Point defects in crystals that contain oxygen and their calculated distance to the site's neighbours, change in volume per atom, maximum gap near the Fermi level and substitution energy

Calculations with VASP at the PBE level supply the distance to the site's neighbours, change in volume per atom, maximum gap near the Fermi level and substitution energy of the 10 point defects in crystals that contain oxygen assembled in the table.

\begin{tabular}{lrrrrrr}
\hline
crystal & crystal structure & defect & mean distance to neighbours (Å) & change in volume (\%) & max. gap near the Fermi level (eV) & substitution energy (eV) \\
\hline
In2CdO4 & spinel & Al-doped, cell of 28 atoms & 1.9914 & -3.474 & 0.9 & -3.09 \\
BaWO4 & I4\_1/a & Sr-doped, cell of 24 atoms & 2.7153 & -3.209 & 4.6 & 0.07 \\
NaBiO3 & R-3 & Li-doped, cell of 30 atoms & 2.4112 & -2.008 & 1.0 & -0.04 \\
ZrHf3O8 & Pmm2 & Si-doped, cell of 24 atoms & 1.6932 & -1.462 & 4.0 & 2.99 \\
BaMgMnO3 & Imm2 & Li-doped, cell of 36 atoms & 2.1632 & -1.127 & 1.0 & 0.67 \\
SrTiO3 & P4/mmm & La-doped, +1\% biaxial strain in the (001) plane, cell of 30 atoms & 2.7561 & 0.043 & 2.0 & -1.01 \\
SiO2 & C2 & P-doped, cell of 24 atoms & 2.2414 & 1.159 & 2.8 & 5.48 \\
Ga2O3 & R-3c & In-doped, cell of 40 atoms & 2.1664 & 1.942 & 2.2 & 1.05 \\
Li2HfWO6 & R3 & Pt-doped, cell of 40 atoms & 2.1760 & 2.178 & 0.6 & 6.99 \\
LiNbO3 & R3c & Cd-doped, cell of 40 atoms & 2.3545 & 2.798 & 3.0 & 3.84 \\
\hline
\end{tabular}

Al-doped In2CdO4 has the smallest change in volume per atom in the table, -3.474 %, whereas that of Cd-doped LiNbO3, 2.798 %, is the largest. In most of these crystals a larger change in volume per atom is matched by a higher substitution energy, although this holds as a tendency rather than a rule. One departure from the trend concerns La-doped SrTiO3 and Sr-doped BaWO4. Although the change in volume per atom of La-doped SrTiO3 is larger, at 0.043 % compared with -3.209 %, its substitution energy is lower, -1.01 eV against 0.07 eV. The energies of the defects, all of which are neutral, are given for the exchange of atoms with the pure elements.